We report the lattice parameter b, minimum direct gap and lattice parameter c of 11 crystals of space group Pmn2_1 that contain sulfur. All values were computed with r2SCAN in GPAW.

<table>
<tr><th>crystal</th><th>b (Å)</th><th>minimum direct gap (eV)</th><th>c (Å)</th></tr>
<tr><td>Ga2SeS</td><td>9.195</td><td>2.17</td><td>5.695</td></tr>
<tr><td>Cd2SeS</td><td>8.492</td><td>1.16</td><td>5.988</td></tr>
<tr><td>AlCuS2</td><td>7.458</td><td>0.68</td><td>5.291</td></tr>
<tr><td>CdAg2GeS4</td><td>7.107</td><td>1.04</td><td>6.663</td></tr>
<tr><td>GaAgHg2S4</td><td>6.988</td><td>0.65</td><td>6.697</td></tr>
<tr><td>GaCd2AgS4</td><td>6.930</td><td>1.55</td><td>6.639</td></tr>
<tr><td>Li2CdGeS4</td><td>6.875</td><td>2.80</td><td>6.413</td></tr>
<tr><td>Zn2SeS</td><td>6.746</td><td>2.19</td><td>6.386</td></tr>
<tr><td>Cu2ZnSnS4</td><td>6.621</td><td>0.42</td><td>6.309</td></tr>
<tr><td>CdCu2GeS4</td><td>6.549</td><td>0.78</td><td>6.303</td></tr>
<tr><td>Cu3AsS4</td><td>6.424</td><td>0.18</td><td>6.142</td></tr>
</table>

Knowing the lattice parameter b of a crystal here does not indicate its lattice parameter c in any clear way. GaAgHg2S4 has the largest lattice parameter c in the table, at 6.697 Å. AlCuS2 has the smallest, at 5.291 Å.